For 11 point defects in crystals that contain tantalum, the following table gives the maximum shift of a host atom and defect formation energy. These values come from calculations with MACE-MPA-0+D3(BJ), carried out in MACE 0.3.16.

<table>
<tr><th>crystal</th><th>crystal structure</th><th>defect</th><th>max. shift of a host atom (Å)</th><th>defect formation energy (eV)</th></tr>
<tr><td>TaSbO5</td><td>Amm2</td><td>Li interstitial, cell of 29 atoms</td><td>0.15</td><td>-2.7</td></tr>
<tr><td>LuYTa2O8</td><td>P2</td><td>Li interstitial, cell of 25 atoms</td><td>0.21</td><td>0.0</td></tr>
<tr><td>LaTaO4</td><td>Cmc2_1</td><td>H interstitial, cell of 25 atoms</td><td>0.66</td><td>0.7</td></tr>
<tr><td>TaNbO5</td><td>P2_1/m</td><td>Nb interstitial, cell of 29 atoms</td><td>0.82</td><td>1.2</td></tr>
<tr><td>Ta2NbSbO10</td><td>Cm</td><td>O vacancy (site 1 of 8), cell of 27 atoms</td><td>0.47</td><td>2.3</td></tr>
<tr><td>Ta2Br5Cl3</td><td>Cm</td><td>Br vacancy (site 2 of 3), cell of 29 atoms</td><td>0.45</td><td>2.4</td></tr>
<tr><td>NaLiTaNbO6</td><td>R3</td><td>Na vacancy, cell of 39 atoms</td><td>0.08</td><td>3.7</td></tr>
<tr><td>YTaO4</td><td>P2/c</td><td>O vacancy (3-fold site), cell of 23 atoms</td><td>0.11</td><td>6.5</td></tr>
<tr><td>LiTa2AgO6</td><td>R3</td><td>Ta vacancy (site 1 of 2), cell of 39 atoms</td><td>0.89</td><td>13.2</td></tr>
<tr><td>K3Ta2NbO9</td><td>P-3m1</td><td>Ta vacancy, cell of 29 atoms</td><td>0.20</td><td>17.0</td></tr>
<tr><td>LiTaO3</td><td>R3c</td><td>Ta vacancy, cell of 39 atoms</td><td>0.41</td><td>18.0</td></tr>
</table>

The Ta vacancy in LiTaO3 stands out with a defect formation energy of 18.0 eV, the highest in the table, while the defect formation energy of the Li interstitial in TaSbO5, at -2.7 eV, is the lowest. For this set of crystals, the defect formation energy and the maximum shift of a host atom vary largely independently of one another. If we separate out the 3 crystals that contain lithium, their mean defect formation energy is 11.6 eV, while the others average 3.4 eV.